For 10 crystals of space group R-3c that contain oxygen, the table gives the band gap, mean nearest-neighbour distance and maximum atomic spin moment obtained from PBEsol calculations in VASP 6.6.1. From the formula alone follows the mean atomic mass, which is therefore not a calculated quantity. Whether every one of these crystals can actually be made is not something these calculations can show. Some of them exist only on paper.

```
crystal    mean atomic mass (u)  band gap (eV)  mean nearest-neighbour distance (Å)  max. spin moment of an atom (μB)
Gd2O3                        72           3.17                                2.264                              6.78
Ba3LiRuO6                    56           0.36                                2.178                              1.86
Sr3ZnIrO6                    56           0.00                                2.153                              0.55
Sr3LiIrO6                    51           0.00                                2.135                              1.07
Ca3TiCoO6                    29           0.00                                2.061                              2.46
LaVO3                        48           0.00                                2.060                              1.71
LaNiO3                       49           0.00                                2.022                              0.19
PrAlO3                       43           0.00                                1.992                              1.89
YNiO3                        39           0.00                                1.972                              0.23
GdAlO3                       46           3.10                                1.969                              6.79
```

Taken over the whole table, a higher mean atomic mass is mostly found together with a larger mean nearest-neighbour distance. With a mean nearest-neighbour distance of 2.061 Å, Ca3TiCoO6 exceeds GdAlO3 (1.969 Å) in this respect, yet the mean atomic mass of Ca3TiCoO6, 29 u, is lower than that of GdAlO3, 46 u. Of all entries, Gd2O3 shows the largest mean nearest-neighbour distance and GdAlO3 the smallest, with 2.264 Å and 1.969 Å respectively.